**Computed work function and density of states near the Fermi level for a set of films with (100) faces that contain silicon**

This section collects the work function and density of states near the Fermi level of 11 films with (100) faces that contain silicon. Every value was obtained from PBEsol calculations carried out in Quantum ESPRESSO 7.5. The crystal structures were not relaxed with the method used for the properties but, in a preceding step, with PBE.

```
crystal,crystal structure,film,work function (eV),DOS within 0.2 eV of the Fermi level (states/eV per atom)
VReSi4(100),C2/m,7.7 Å,4.51,0.693
Zr9Si4As2(100),–,"11 Å, As at the surface",3.76,1.006
PtSi(100),Pnma,11.3 Å,5.04,0.288
LaRhSi3(100),I4mm,8.6 Å,4.03,0.465
BaSi(100),–,"8 Å, Ba at the surface",3.10,0.860
BaY2Si3(100),–,"8 Å, Y at the surface",3.85,1.083
CoCuSi2(100),Pmn2_1,10.2 Å,4.65,0.457
BaCa2Si3(100),–,"8 Å, Ca at the surface",3.56,0.654
NiPdSi2(100),P2_1,13.6 Å,4.88,0.362
TiSi(100),Pnma,9.8 Å,3.04,0.584
Pd2SiGe(100),Pmn2_1,7.0 Å,4.56,0.370
```

The two ends of the range in work function are marked by PtSi(100), with 5.04 eV, and by TiSi(100), with 3.04 eV. Sorting the crystals by work function reveals a general tendency for the density of states near the Fermi level to be lower where the work function is larger. A counterexample is provided by BaY2Si3(100), whose work function of 3.85 eV is larger than the 3.04 eV of TiSi(100), while its density of states near the Fermi level of 1.083 states/eV per atom is higher than that of TiSi(100), which is 0.584 states/eV per atom. Comparing VReSi4(100) with Pd2SiGe(100) is instructive here: their work function differs only slightly, 4.51 eV against 4.56 eV, while their density of states near the Fermi level is clearly different, 0.693 states/eV per atom against 0.370 states/eV per atom.